This table holds electron affinity and ionisation energy for 13 films that contain aluminium. The values come from r2SCAN calculations run in VASP. The crystal structures had been relaxed with PBE before these calculations.

\begin{tabular}{lrrrr}
\hline
crystal & crystal structure & film & electron affinity (eV) & ionisation energy (eV) \\
\hline
KAlMo2O8(10-10) & P-3m1 & 4.9 Å & 5.89 & 6.5 \\
AlB2P3(11-20) & P3m1 & 6.8 Å & 4.64 & 5.6 \\
Al4AsP3(11-20) & R3m & 9.8 Å & 4.60 & 5.8 \\
AlP(110) & zinc blende & 11.7 Å & 4.39 & 6.0 \\
Al3AsP2(010) & Imm2 & 11.8 Å & 4.35 & 5.7 \\
ScAlO3(100) & C2/m & 10.6 Å & 4.34 & 7.7 \\
AlBSbAs(11-20) & R3m & 3.9 Å & 4.02 & 5.4 \\
Al2InP3(100) & Cmc2\_1 & 17.9 Å & 3.86 & 5.9 \\
AlIn2As2P(010) & Cm & 8.4 Å & 3.85 & 5.5 \\
AlGaInP3(010) & Imm2 & 4.0 Å & 3.75 & 5.7 \\
Al2PN(11-20) & P3m1 & 7.0 Å & 3.57 & 5.5 \\
Al2SeS(100) & Pmn2\_1 & 3.7 Å & 3.29 & 5.8 \\
Li2AlGaO4(010) & C2/m & 7.2 Å & 3.04 & 6.1 \\
\hline
\end{tabular}

Knowing the electron affinity of a crystal in this table tells little about its ionisation energy. The 3 crystals that contain oxygen have a mean ionisation energy of 6.8 eV. The others average 5.7 eV. ScAlO3(100) tops the table in ionisation energy with 7.7 eV, while AlBSbAs(11-20) comes last with 5.4 eV. Compare Al3AsP2(010) and ScAlO3(100). Their electron affinities are nearly equal (4.35 eV against 4.34 eV), yet the ionisation energy of Al3AsP2(010) is 5.7 eV and that of ScAlO3(100) is 7.7 eV.